Calculated lattice parameter a and maximum atomic spin moment of crystals of space group Fm-3m that contain fluorine

For 15 crystals of space group Fm-3m that contain fluorine, I calculated the lattice parameter a and maximum atomic spin moment with r2SCAN as implemented in the unnamed plane-wave code. The results are collected in the following table. The column with the mean atomic mass is determined by the formula of each crystal rather than by the calculations.

```
crystal	mean atomic mass (u)	a (Å)	max. spin moment of an atom (μB)
Cs2TlMoF6	68.01	9.4022	1.706
Cs3CeF6	65.28	10.1699	0.929
Cs3CoF6	57.17	9.4192	3.104
Rb3CeF6	51.05	9.8163	0.928
Cs2NaMoF6	49.87	8.8342	1.720
HfCoF6	43.93	8.0276	2.635
HfVF6	42.93	8.1237	2.416
BaMnF6	38.28	8.7757	2.571
CoSnF6	36.45	7.9626	2.615
ZrCuF6	33.59	8.0198	0.814
ZrNiF6	32.99	7.9971	1.745
ZrMnF6	32.52	8.2333	4.254
SrMnF6	32.07	8.4187	2.562
CaMnF6	26.13	8.0923	2.554
MgMnF6	24.15	7.5489	2.536
```

The smallest lattice parameter a in this set is that of MgMnF6 (7.5489 Å), and the largest is that of Cs3CeF6 (10.1699 Å). There is a general tendency for the lattice parameter a to be larger when the mean atomic mass is higher. The tendency does not hold for HfCoF6 and SrMnF6. The mean atomic mass of HfCoF6 is higher (43.93 u, against 32.07 u for SrMnF6). Its lattice parameter a is smaller (8.0276 Å, against 8.4187 Å). The lattice parameter a rises steadily as one element is replaced by the next heavier member of its group (MgMnF6 7.5489 Å, CaMnF6 8.0923 Å, SrMnF6 8.4187 Å, BaMnF6 8.7757 Å). The 4 crystals that contain caesium have a mean lattice parameter a of 9.4564 Å, compared with 8.2742 Å for the others.